**Computed layer spacing and mean nearest-neighbour distance for sheets that contain nitrogen**

Using UPET 0.3.1 with PET-MAD-S 1.6+D3(BJ), the layer spacing and mean nearest-neighbour distance were calculated for 7 sheets that contain nitrogen, and the results are collected below.

| crystal | form | layer spacing (Å) | mean nearest-neighbour distance (Å) |
|---|---|---|---|
| Sn2BrN | 2 layers | 10.84 | 2.3827 |
| Hf2IBrN2 | turned 180°, I over N | 10.04 | 2.4123 |
| TiIN | 2 layers | 8.89 | 2.2710 |
| TiBrN | 2 layers | 8.34 | 2.1970 |
| Ti2BrN2Cl | 3 layers | 8.10 | 2.1723 |
| GaB3AsN3 | 2 layers | 7.01 | 1.5591 |
| B4PN3 | 5 layers | 3.97 | 1.5093 |

The largest layer spacing in the table belongs to Sn2BrN (10.84 Å). The smallest belongs to B4PN3 (3.97 Å). As a rule, though not without exception, the crystals with a larger layer spacing also show a larger mean nearest-neighbour distance. The tendency does not hold for Sn2BrN compared with Hf2IBrN2. Although the layer spacing of Sn2BrN is larger, 10.84 Å as opposed to 10.04 Å, its mean nearest-neighbour distance of 2.3827 Å is smaller than the 2.4123 Å of Hf2IBrN2.